The following table gives calculated mean nearest-neighbour distance and density for 11 crystals that contain phosphorus. The calculations used BEEF-vdW and were carried out in VASP. The mean atomic mass is listed for reference only. It is taken from the formula and was not calculated.

```
crystal            mean atomic mass (u)  mean nearest-neighbour distance (Å)  density (g/cm³)
In5SbP2N2 (R3m)                   78.58                               2.3939              5.4
GaInP2 (P-4m2)                    61.62                               2.4559              4.3
GaP (rock salt)                   50.35                               2.5846              4.8
InP (rock salt)                   72.90                               2.7833              5.6
CdSiP2 (I-42d)                    50.61                               2.3520              3.8
GaInP2 (P4/mmm)                   61.62                               2.6953              5.2
GaP (zinc blende)                 50.35                               2.3891              4.0
InP (zinc blende)                 72.90                               2.5898              4.5
Al3InP4 (Amm2)                    39.96                               2.4023              3.0
GaIn3P4 (Pm-3m)                   67.26                               2.7426              5.4
Si3P4 (P6_3/m)                    29.74                               2.2498              2.3
```

- The table shows a positive tendency between density and mean atomic mass. A higher density mostly comes with a higher mean atomic mass.
- When GaP (rock salt) and GaInP2 (P-4m2) are compared, the tendency is reversed: GaP (rock salt) has the higher density, 4.8 g/cm³ against 4.3 g/cm³, yet its mean atomic mass is lower, 50.35 u against 61.62 u.
- GaInP2 (P-4m2) is the less dense of the two even though its atoms are heavier. The reason is that they take up more room: the volume per atom is 23.74 Å³ for GaInP2 (P-4m2) against 17.27 Å³ for GaP (rock salt). Density is mean atomic mass divided by volume per atom, so the extra volume more than cancels the extra mass.
- GaInP2 (P4/mmm) and InP (zinc blende) are a further exception. The density is higher for GaInP2 (P4/mmm) (5.2 g/cm³) than for InP (zinc blende) (4.5 g/cm³), but the mean atomic mass does not follow, since 61.62 u for GaInP2 (P4/mmm) is lower than 72.90 u for InP (zinc blende).
- Density equals mean atomic mass divided by volume per atom. The atoms of InP (zinc blende) are heavier than those of GaInP2 (P4/mmm), but they occupy 26.74 Å³ each against 19.62 Å³. The larger volume is enough to make InP (zinc blende) the less dense crystal.
- Of the crystals listed, InP (rock salt) has the highest density (5.6 g/cm³) and Si3P4 has the lowest density (2.3 g/cm³).